Here are 14 crystals that contain thallium. The columns show minimum direct gaps. These are calculated values. The method is PBE0@PBE, and the program is GPAW. These calculations used fixed structures. They had been relaxed earlier with PBEsol. The atomic mass values are not results of the calculations. They follow from the composition in the formula.

| crystal | minimum direct gap (eV) | mean atomic mass (u) |
|---|---|---|
| RbMg2TlF6 (P4/mmm) | 6.619 | 45.24 |
| TlPO3 (P-42_1c) | 5.284 | 56.67 |
| CsTlP2S6 (Imm2) | 3.528 | 59.16 |
| NaTlO2 (R-3m) | 2.540 | 64.84 |
| NaTlF2 (R-3m) | 4.428 | 66.34 |
| KTlO2 (R-3m) | 2.899 | 68.87 |
| GaTlBi2O6 (P-6m2) | 3.660 | 78.81 |
| YTlS2 (R-3m) | 3.978 | 89.35 |
| RbTlO (P4/nmm) | 2.533 | 101.95 |
| LaTlAsCl (R3m) | 3.900 | 113.42 |
| KTlI2 (P-3m1) | 4.296 | 124.32 |
| TlSbI4 (Cmmm) | 1.752 | 138.96 |
| TlPbI2Br (P4/mmm) | 2.370 | 149.06 |
| TlBiI4 (Cmmm) | 2.127 | 153.49 |

A higher mean atomic mass mostly goes with a smaller minimum direct gap. The link is not strict. KTlI2 and NaTlO2 break this trend. KTlI2 has the higher mean atomic mass of the two, 124.32 u against 64.84 u. Yet its minimum direct gap is larger: 4.296 eV against 2.540 eV. YTlS2 and CsTlP2S6 break the tendency too. YTlS2 has the higher mean atomic mass, with 89.35 u against 59.16 u. Yet its minimum direct gap is larger. It is 3.978 eV, against 3.528 eV for CsTlP2S6. Group the crystals by whether they contain iodine. The 4 that do average 2.636 eV in minimum direct gap. The others average 3.937 eV. Among these crystals, RbMg2TlF6 has the largest minimum direct gap. TlSbI4 has the smallest one.